Band gap and electron affinity of films that contain indium

The table lists the band gap and electron affinity of 10 films that contain indium. All values were calculated with PBEsol in GPAW 26.7.0. The crystal structures were relaxed beforehand with PBE. This is a different method.

```
crystal          crystal structure                   film  band gap (eV)  electron affinity (eV)
Ga2InN3(010)                  Imm2                 20.0 Å           0.73                   5.160
Al2GaInP4(010)                  Cm                  6.0 Å           0.51                   4.925
GaInN2(100)                 Pmn2_1                  6.8 Å           0.89                   4.703
AgInTe2(100)               P-42_1m                  3.7 Å           0.51                   4.436
AlIn2As3(010)                   Cc                 19.2 Å           0.66                   4.261
InP(110)                         –  8 Å, P at the surface           1.16                   4.087
GaIn2As3(100)                 Imm2                  8.5 Å           0.93                   3.954
GaInP2(11-20)                 P3m1                  8.1 Å           1.64                   3.829
GaInSbP(11-20)                 R3m                  4.3 Å           1.58                   3.571
GaInSbAs(11-20)               P3m1                  4.4 Å           1.60                   3.538
```

The electron affinity ranges from 3.538 eV for GaInSbAs(11-20) to 5.160 eV for Ga2InN3(010). When the crystals are compared, a larger electron affinity is usually matched by a smaller band gap. One exception is Ga2InN3(010) compared with AgInTe2(100): Ga2InN3(010) has the larger electron affinity of the two (5.160 eV against 4.436 eV), yet its band gap is larger (0.73 eV against 0.51 eV). The same kind of deviation is also seen when GaInN2(100) is compared with AlIn2As3(010). A larger electron affinity is computed for GaInN2(100) (4.703 eV against 4.261 eV). Even so, a larger band gap is computed for GaInN2(100) (0.89 eV) than for AlIn2As3(010) (0.66 eV).